### Calculated volume per atom and formation energy of crystals that contain indium

Using PBEsol in VASP, we obtained the volume per atom and formation energy of 7 crystals that contain indium. The table shows them. The mean atomic mass follows directly from the composition. It is not computed.

\begin{tabular}{lrrrr}
\hline
crystal & structure & mean atomic mass (u) & volume per atom (Å³) & formation energy (eV/atom) \\
\hline
Sc2In3B3N8 & Pm & 36.18 & 11.2 & -0.52 \\
Ga3InSb2N6 & P3m1 & 54.30 & 13.8 & -0.01 \\
Sc3In4BN8 & P3m1 & 44.81 & 13.9 & -0.58 \\
EuIn2SiGe & I4mm & 96.46 & 23.3 & -0.22 \\
Al2In2AsP3 & Pmm2 & 56.43 & 23.4 & -0.36 \\
AlIn2P3 & Cc & 58.26 & 23.6 & -0.33 \\
InTe & P6\_3/mmc & 121.21 & 36.2 & -0.17 \\
\hline
\end{tabular}

Crystals with a larger volume per atom tend to have a higher mean atomic mass. Compare Sc3In4BN8 with Ga3InSb2N6. The volume per atom of Sc3In4BN8 is larger, at 13.9 Å³ against 13.8 Å³. But its mean atomic mass is lower, at 44.81 u against 54.30 u. EuIn2SiGe and Al2In2AsP3 nearly match in volume per atom: 23.3 Å³ against 23.4 Å³. In mean atomic mass they do not: 96.46 u against 56.43 u.